The table below lists the density, formation energy and volume per atom of 13 crystals that contain strontium, as calculated with SevenNet-l3i5 in SevenNet 0.13.0. Unlike the other columns, the mean atomic mass was not calculated but derived from the formula.

| crystal | structure | density (g/cm³) | formation energy (eV/atom) | volume per atom (Å³) | mean atomic mass (u) |
|---|---|---|---|---|---|
| SrLi4CS | P-6m2 | 2.1 | −0.1826 | 17.871 | 22.78 |
| SrAl2Si2 | P-3m1 | 2.9 | −0.3120 | 22.837 | 39.55 |
| SrMgC2O6 | Pmc2_1 | 3.3 | −2.0995 | 11.710 | 23.19 |
| Sr3Ga | Fm-3m | 3.7 | −0.0195 | 37.447 | 83.15 |
| SrCaTi2O6 | P4/mmm | 4.4 | −3.1137 | 12.006 | 31.94 |
| SrMgTeO | Cmcm | 4.5 | −1.8546 | 23.552 | 63.88 |
| SrTiO3 | P4mm | 4.9 | −3.1450 | 12.356 | 36.70 |
| SrZrAl2O6 | P4/mmm | 5.3 | −2.9002 | 10.320 | 32.88 |
| BaSrZr2O6 | Pmm2 | 5.5 | −3.2132 | 15.136 | 50.34 |
| SrCaMg4Bi4 | P2/m | 5.5 | −0.5379 | 31.869 | 106.08 |
| BaSrCuO3 | C2/m | 5.7 | −2.0064 | 16.259 | 56.08 |
| Sr2HfRuO6 | P4/mmm | 6.9 | −2.5478 | 13.346 | 55.08 |
| BaSrHfNbO6 | F-43m | 6.9 | −3.0275 | 14.273 | 59.23 |

The formation energy ranges from −3.2132 eV/atom for BaSrZr2O6 to −0.0195 eV/atom for Sr3Ga. In general, the larger the volume per atom, the higher the formation energy, with some exceptions. BaSrZr2O6 and SrMgC2O6 form an exception: the larger volume per atom belongs to BaSrZr2O6 (15.136 Å³, compared with 11.710 Å³), whereas its formation energy (−3.2132 eV/atom) is lower than that of SrMgC2O6 (−2.0995 eV/atom). A distinction can be drawn between the 9 crystals that contain oxygen, with a mean formation energy of −2.6564 eV/atom, and the rest, with −0.2630 eV/atom.